Table of distance to the site's neighbours, change in volume per atom and substitution energy for antimony-doped crystals

The table below collects the distance to the site's neighbours, change in volume per atom and substitution energy for 13 antimony-doped crystals. Every value comes from a SevenNet-0 calculation carried out in SevenNet 0.13.0.

```
crystal,crystal structure,defect,mean distance to neighbours (Å),change in volume (%),substitution energy (eV)
Si3N4,P6_3/m,"Sb-doped, cell of 28 atoms",1.992,4.2,5.3
Si5GeN8,I-4,"Sb-doped, cell of 28 atoms",2.040,4.1,4.4
HfNi2Si2,I4/mmm,"Sb-doped, cell of 25 atoms",2.484,3.4,1.7
MgPt5P,P4/mmm,"Sb-doped, cell of 28 atoms",2.619,3.3,1.4
YRu2Si2,I4/mmm,"Sb-doped, cell of 25 atoms",2.603,2.8,1.1
ZrHfGe2O8,I-4m2,"Sb-doped, cell of 36 atoms",1.895,1.9,2.3
Ti3Ta2Si3,Ama2,"Sb-doped, cell of 32 atoms",2.858,1.9,1.3
TiSi,Pnma,"Sb-doped, cell of 32 atoms",2.784,1.7,3.5
Al5GaAs3P3,Cm,"Sb-doped, cell of 24 atoms",2.620,1.6,0.8
SrMg2As2,P-3m1,"Sb-doped, −3% biaxial strain in the (0001) plane, cell of 30 atoms",2.872,1.5,1.8
WN,wurtzite,"Sb-doped, cell of 36 atoms",2.311,1.3,1.2
Pt,fcc,"Sb-doped, cell of 27 atoms",2.846,1.1,-0.8
MgCdTe2,P-4m2,"Sb-doped, cell of 32 atoms",2.780,0.2,1.0
```

Among the crystals listed, the highest substitution energy belongs to Sb-doped Si3N4 (5.3 eV) and the lowest substitution energy to Sb-doped Pt (-0.8 eV). Across the table, crystals with a higher substitution energy tend to have a larger change in volume per atom as well, although the trend is not strict. One departure from this trend is Sb-doped SrMg2As2: its substitution energy of 1.8 eV is higher than that of Sb-doped YRu2Si2 (1.1 eV), yet its change in volume per atom, 1.5 %, is smaller than the 2.8 % of Sb-doped YRu2Si2. The 3 crystals that contain nitrogen have a mean substitution energy of 3.6 eV, compared with 1.4 eV for the rest.